Volume per atom and density of states near the Fermi level for a set of crystals that contain germanium

The following table summarises the volume per atom and density of states near the Fermi level obtained so far for 17 crystals that contain germanium. Every value comes from a calculation with r2SCAN, run in VASP 6.6.1.

```
crystal         structure  volume per atom (Å³)  DOS within 0.2 eV of the Fermi level (states/eV per atom)
GePb6C                 Cm                29.198                                                       0.41
CoCu2GeTe4          I-42m                26.504                                                       0.22
Ge2SnPb2C           I-4m2                26.281                                                       0.23
Ga5GePb2             P3m1                25.053                                                       0.40
Si2Ge2SnC           I-4m2                19.076                                                       0.21
Zr2SiGe              C2/m                18.830                                                       0.38
Ba2CdGeO5            Pmm2                16.872                                                       0.15
AlCuGe       half-Heusler                16.621                                                       0.17
PdWGe              P4/nmm                16.076                                                       0.59
Sr2CdGeO5            Pmm2                15.390                                                       0.13
TiVGe2               Pmmm                15.090                                                       0.65
Mo3Ge               Pm-3n                15.073                                                       0.50
TiSiGe               Fdd2                14.908                                                       0.34
WMoSi2Ge2            P4mm                14.219                                                       0.10
Ni2Ru2SiGe3            Pm                13.858                                                       0.31
IrRuSiGe             P4mm                13.517                                                       0.43
GeSn2C7              Imm2                11.726                                                       0.13
```

Of all the entries, TiVGe2 shows the highest density of states near the Fermi level, namely 0.65 states/eV per atom, and WMoSi2Ge2 the lowest, namely 0.10 states/eV per atom. Knowing the density of states near the Fermi level of a crystal in this table tells us little about its volume per atom. For the rest of the table the mean density of states near the Fermi level is 0.34 states/eV per atom, whereas for the 3 crystals that contain tin it is 0.19 states/eV per atom.